For 8 films that contain lithium, ionisation energy, electron affinity and band gap as calculated with PBE+D3(BJ) using GPAW 26.7.0. Prior structure relaxation: PBE.

```
crystal         crystal structure    film  ionisation energy (eV)  electron affinity (eV)  band gap (eV)
LiBeP(100)                 P4/nmm   3.6 Å                   4.101                    2.26            1.8
Li4IN(11-20)                 R-3m   5.8 Å                   3.254                    1.51            1.7
Li2AgSb(100)                 Cmcm   4.0 Å                   2.814                    2.63            0.2
Li4CdP2(11-20)               R-3m  10.9 Å                   4.247                    3.38            0.9
Li2AgBr3(010)                C2/m  18.0 Å                   5.741                    3.30            2.4
LiZnP(110)           half-Heusler  10.2 Å                   4.146                    2.96            1.2
LiZnSb(10-10)              P6_3mc  15.5 Å                   4.241                    3.90            0.3
LiCuH2(110)                 I-42d   9.0 Å                   4.212                    2.58            1.6
```

- Li2AgBr3(010) has the highest ionisation energy (5.741 eV), and Li2AgSb(100) has the lowest ionisation energy (2.814 eV).
- Ionisation energy and electron affinity tend to rise together in this table.
- An exception is LiBeP(100): its ionisation energy is higher than that of Li2AgSb(100) (4.101 eV against 2.814 eV), yet its electron affinity is smaller (2.26 eV against 2.63 eV).
- A further exception: although the ionisation energy of Li2AgBr3(010) (5.741 eV) is higher than that of LiZnSb(10-10) (4.241 eV), the electron affinity of Li2AgBr3(010) (3.30 eV) is smaller than that of LiZnSb(10-10) (3.90 eV).
- Similar ionisation energy, different electron affinity: LiZnSb(10-10) has 4.241 eV and 3.90 eV, LiCuH2(110) has 4.212 eV and 2.58 eV.